**Computed formation energy, volume per atom and minimum optical phonon frequency of crystals of space group Imm2**

This table collects calculated values of formation energy, volume per atom and minimum optical phonon frequency for 9 crystals of space group Imm2. The calculations used MACE-MPA-0 as implemented in MACE 0.3.16.

```json
[
  {"crystal": "SiGe2SnO8", "formation energy (eV/atom)": -1.98, "volume per atom (Å³)": 9.962, "min. optical phonon at Γ (cm⁻¹)": 130.46},
  {"crystal": "YSc3InN5", "formation energy (eV/atom)": -1.43, "volume per atom (Å³)": 12.476, "min. optical phonon at Γ (cm⁻¹)": 109.50},
  {"crystal": "Hf2Ti2TaN5", "formation energy (eV/atom)": -1.62, "volume per atom (Å³)": 10.747, "min. optical phonon at Γ (cm⁻¹)": 46.47},
  {"crystal": "SrGe6N8", "formation energy (eV/atom)": -0.23, "volume per atom (Å³)": 14.126, "min. optical phonon at Γ (cm⁻¹)": 42.70},
  {"crystal": "CeZnCu", "formation energy (eV/atom)": -0.23, "volume per atom (Å³)": 19.775, "min. optical phonon at Γ (cm⁻¹)": 33.74},
  {"crystal": "Mg2HgSe2S", "formation energy (eV/atom)": -0.91, "volume per atom (Å³)": 27.152, "min. optical phonon at Γ (cm⁻¹)": 33.11},
  {"crystal": "Si2SnPbC2", "formation energy (eV/atom)": 0.21, "volume per atom (Å³)": 18.312, "min. optical phonon at Γ (cm⁻¹)": 29.18},
  {"crystal": "Hf2TaC", "formation energy (eV/atom)": -0.15, "volume per atom (Å³)": 16.543, "min. optical phonon at Γ (cm⁻¹)": -108.69},
  {"crystal": "ZrNb2V2N5", "formation energy (eV/atom)": -1.10, "volume per atom (Å³)": 10.441, "min. optical phonon at Γ (cm⁻¹)": -146.63}
]
```

The minimum optical phonon frequency and the formation energy broadly run in opposite directions. Compare SrGe6N8 with ZrNb2V2N5. The minimum optical phonon frequency is 42.70 cm⁻¹ for SrGe6N8 and −146.63 cm⁻¹ for ZrNb2V2N5. The formation energy, however, is −0.23 eV/atom for SrGe6N8 and −1.10 eV/atom for ZrNb2V2N5, so it is higher for SrGe6N8. A negative frequency in this table stands for an imaginary mode. The presence of an imaginary mode means that this form of the structure is not stable. A calculation of this kind does not prove that a crystal can be made. Some of the crystals here exist only on paper.